Here we summarize MACE-MPA-0 calculations in MACE 0.3.16 of the elastic constant C12 and maximum zone-centre phonon frequency without LO shift for 14 crystals of space group Pm-3m.

```json
[
  {"crystal": "TaNb3C4", "C12 (GPa)": 178, "max. phonon at Γ, no LO shift (cm⁻¹)": 533.5},
  {"crystal": "NiRu3Si8", "C12 (GPa)": 171, "max. phonon at Γ, no LO shift (cm⁻¹)": 350.4},
  {"crystal": "TiNb3N4", "C12 (GPa)": 150, "max. phonon at Γ, no LO shift (cm⁻¹)": 450.9},
  {"crystal": "CdNi3C", "C12 (GPa)": 124, "max. phonon at Γ, no LO shift (cm⁻¹)": 437.6},
  {"crystal": "Ti3AuC", "C12 (GPa)": 116, "max. phonon at Γ, no LO shift (cm⁻¹)": 459.7},
  {"crystal": "BaB6", "C12 (GPa)": 67, "max. phonon at Γ, no LO shift (cm⁻¹)": 1110.2},
  {"crystal": "Sc3InN", "C12 (GPa)": 62, "max. phonon at Γ, no LO shift (cm⁻¹)": 378.4},
  {"crystal": "Y3MgO", "C12 (GPa)": 53, "max. phonon at Γ, no LO shift (cm⁻¹)": 327.5},
  {"crystal": "Y3GaO", "C12 (GPa)": 45, "max. phonon at Γ, no LO shift (cm⁻¹)": 377.9},
  {"crystal": "Ca3SbN", "C12 (GPa)": 33, "max. phonon at Γ, no LO shift (cm⁻¹)": 291.1},
  {"crystal": "Cd3PbTe4", "C12 (GPa)": 24, "max. phonon at Γ, no LO shift (cm⁻¹)": 93.7},
  {"crystal": "Ba3GaO", "C12 (GPa)": 19, "max. phonon at Γ, no LO shift (cm⁻¹)": 115.6},
  {"crystal": "Ca4Te3Se", "C12 (GPa)": 16, "max. phonon at Γ, no LO shift (cm⁻¹)": 165.9},
  {"crystal": "Ba4TeSe3", "C12 (GPa)": 14, "max. phonon at Γ, no LO shift (cm⁻¹)": 121.8}
]
```

As a rule, the maximum zone-centre phonon frequency without LO shift is higher where the elastic constant C12 is higher, with some exceptions. Compare NiRu3Si8 and BaB6. The elastic constant C12 is higher for NiRu3Si8 (171 GPa against 67 GPa), but the maximum zone-centre phonon frequency without LO shift of NiRu3Si8 is lower (350.4 cm⁻¹ against 1110.2 cm⁻¹), contrary to the trend. Crystals that contain carbon, 3 in this table, average 139 GPa in elastic constant C12, while the others average 59 GPa. The elastic constant C12 spans from 14 GPa for Ba4TeSe3 to 178 GPa for TaNb3C4.